### Comparison of point defects in crystals that contain caesium by outward shift of the neighbours and maximum shift of a host atom

Below are 14 point defects in crystals that contain caesium with their outward shift of the neighbours and maximum shift of a host atom, each calculated in MACE 0.3.16 using MACE-MPA-0.

| crystal | crystal structure | defect | mean outward shift of neighbours (Å) | max. shift of a host atom (Å) |
|---|---|---|---|---|
| CsI | rock salt | Cs-on-I antisite, cell of 32 atoms | 0.26 | 0.256 |
| CsPbBr3 | I4/mcm | Pb vacancy, cell of 29 atoms | −0.04 | 0.780 |
| Cs3NbO8 | I-42m | Cs vacancy (12-fold site), cell of 47 atoms | 0.08 | 0.244 |
| CsCaF3 | cubic perovskite | Ca-on-Cs antisite, cell of 35 atoms | −0.16 | 0.632 |
| CsInWMoO8 | P3m1 | O vacancy (site 2 of 4), cell of 35 atoms | 0.53 | 0.526 |
| Cs2SrV4O12 | P4/mmm | Cs vacancy, cell of 37 atoms | 0.04 | 0.129 |
| CsNbWO6 | Imma | O vacancy (next to 2 Nb), cell of 35 atoms | 0.25 | 0.461 |
| CsRbH2 | R-3m | Rb-on-Cs antisite, cell of 28 atoms | −0.08 | 0.081 |
| CsMn2P2 | I4/mmm | Cs vacancy, cell of 24 atoms | −0.05 | 0.300 |
| CsSb2S4 | P-1 | S vacancy (site 4 of 4), cell of 27 atoms | 0.04 | 0.174 |
| Cs2Se5 | P2_12_12_1 | Se vacancy (site 5 of 5), cell of 27 atoms | −0.80 | 0.949 |
| CsAuBr3 | I4/mmm | Au vacancy (2-fold site), cell of 29 atoms | −0.06 | 0.144 |
| Cs2CoNiCl6 | P-3m1 | Cl vacancy, cell of 29 atoms | 0.20 | 0.228 |
| CsGaS2 | C2/c | S vacancy, cell of 31 atoms | −0.21 | 0.290 |

In this set, outward shifts of the neighbours do not follow maximum shifts of a host atom in any clear way. Of all entries, the Se vacancy in Cs2Se5 has the largest maximum shift of a host atom, 0.949 Å, and the Rb-on-Cs antisite in CsRbH2 the smallest, 0.081 Å.